For 17 crystals that contain oxygen we calculated the minimum direct gaps with PBEsol+D3 in GPAW. The values are set out in the following table. All structures were first relaxed at the PBEsol level. Mean atomic masses are taken from the formulae rather than from the calculations.

```
crystal,mean atomic mass (u),minimum direct gap (eV)
CO2 (Ima2),15,7.2
CO2 (P4_12_12),15,6.8
SiO2 (P4_12_12),20,5.6
ZnSO4 (F-43m),27,4.5
SnSiO4 (P2_1),35,2.6
Mg4ZnCdO6 (P2/m),31,2.5
AlGaIn2O6 (R3),42,2.3
MgGa4CdO8 (F-43m),39,2.3
SbO2 (C2/c),51,2.2
Al2GaInO6 (Pm),33,2.0
Ba2LiInO4 (P4/mmm),58,1.9
Al3InSn2O8 (Cm),40,1.7
Bi2SeO2 (I4/mmm),106,1.4
BiO2 (C2/c),80,1.2
MgZn3O4 (P3m1),36,1.1
K2CuAuO4 (Amm2),50,1.0
Cu2O (Pn-3m),48,0.6
```

- The data suggest that the mean atomic mass is generally lower for crystals with a larger minimum direct gap.
- This does not hold for every pair. SbO2 has the larger minimum direct gap (2.2 eV against 1.1 eV for MgZn3O4), yet its mean atomic mass is higher: 51 u against 36 u.
- For minimum direct gap, the extremes are CO2 (Ima2) at 7.2 eV and Cu2O at 0.6 eV, the former being the largest and the latter the smallest in the table.